## A table of outward shift of the neighbours and maximum shift of a host atom for point defects in crystals that contain mercury

The table below lists the outward shift of the neighbours and maximum shift of a host atom of 14 point defects in crystals that contain mercury. All values were calculated with MACE-MPA-0 in MACE.

```
crystal,crystal structure,defect,mean outward shift of neighbours (Å),max. shift of a host atom (Å)
Li3Mg3Hg2,P-6m2,"Li-on-Mg antisite, cell of 24 atoms",-0.03,0.07
FeHgPt2,P4/mmm,"Pt vacancy, cell of 31 atoms",-0.04,0.08
CaHg,Cmmm,"Ca-on-Hg antisite, +1% biaxial strain in the (110) plane, cell of 32 atoms",0.18,0.22
CaHgBi,half-Heusler,"Bi vacancy, cell of 23 atoms",-0.49,0.49
Hg,P6/mmm,"Hg vacancy (14-fold site), cell of 26 atoms",-0.04,0.20
ZnCd2Hg3Te6,P3m1,"Cd-on-Hg antisite (site 2 of 3), cell of 36 atoms",-0.01,0.01
Zn3Hg2S5,R3m,"Hg-on-S antisite (site 2 of 5), cell of 30 atoms",0.45,0.50
KHgSb,P6_3/mmc,"Hg vacancy, cell of 23 atoms",-0.16,0.16
Cu2HgSnS4,I-42m,"Sn vacancy, cell of 31 atoms",-0.15,0.30
Mg4ZnHgSe2S4,Cm,"Mg vacancy (site 3 of 4), cell of 23 atoms",0.28,0.87
Na6HgSb,P-6m2,"Sb-on-Na antisite (site 2 of 2), cell of 24 atoms",-0.11,1.16
CdHgSeS,Pmm2,"Se-on-Hg antisite, cell of 32 atoms",0.01,0.28
Hg6Te3Se2S,P3m1,"Hg-on-Se antisite (site 2 of 2), cell of 36 atoms",0.24,0.35
MgHgS2,R3m,"S vacancy (next to 1 Hg and 3 Mg), cell of 27 atoms",-0.10,1.28
```

The outward shift of the neighbours ranges from -0.49 Å for the Bi vacancy in CaHgBi to 0.45 Å for the Hg-on-S antisite in Zn3Hg2S5. If we compare maximum shift of a host atom and outward shift of the neighbours, no consistent pattern emerges in this set. Averaged over the 3 crystals that contain zinc, the outward shift of the neighbours comes to 0.24 Å, compared with -0.06 Å for the others.